Calculated elastic constant C33, elastic constant C11, longitudinal speed of sound and minimum optical phonon frequency of crystals of three elements

This table covers 7 crystals of three elements. Their elastic constant C33, elastic constant C11, longitudinal speed of sound and minimum optical phonon frequency were calculated with PBE using VASP 6.6.1.

| crystal | C33 (GPa) | C11 (GPa) | longitudinal speed of sound (km/s) | min. optical phonon at Γ (cm⁻¹) |
|---|---|---|---|---|
| MgPbO3 (R3c) | 177.6 | 220.6 | 5.25 | 125 |
| MgZn2O3 (P3m1) | 215.4 | 202.9 | 6.32 | 80 |
| LiAgO (I4/mmm) | 90.4 | 103.4 | 4.26 | 68 |
| BaMg2P2 (P-3m1) | 102.3 | 97.7 | 5.60 | 100 |
| Sn2SeS (R-3m) | 76.0 | 88.7 | 4.07 | −47 |
| TaNbTe8 (P422) | 86.1 | 73.1 | 2.91 | 54 |
| BaMg2Bi2 (P-3m1) | 57.3 | 60.4 | 3.22 | 48 |

Of the crystals listed, MgPbO3 has the highest minimum optical phonon frequency, 125 cm⁻¹, and Sn2SeS the lowest, −47 cm⁻¹. Crystals with a higher minimum optical phonon frequency tend to have a higher elastic constant C33 as well. MgPbO3 runs against this tendency: its minimum optical phonon frequency of 125 cm⁻¹ is higher than that of MgZn2O3 (80 cm⁻¹), yet its elastic constant C33, 177.6 GPa, is lower than the 215.4 GPa of MgZn2O3. Averaged over the 4 crystals that contain magnesium, the minimum optical phonon frequency is 88 cm⁻¹, against 25 cm⁻¹ for the rest. Imaginary phonon frequencies appear in the table with a negative sign. If one is present, the structure is not stable in the form shown.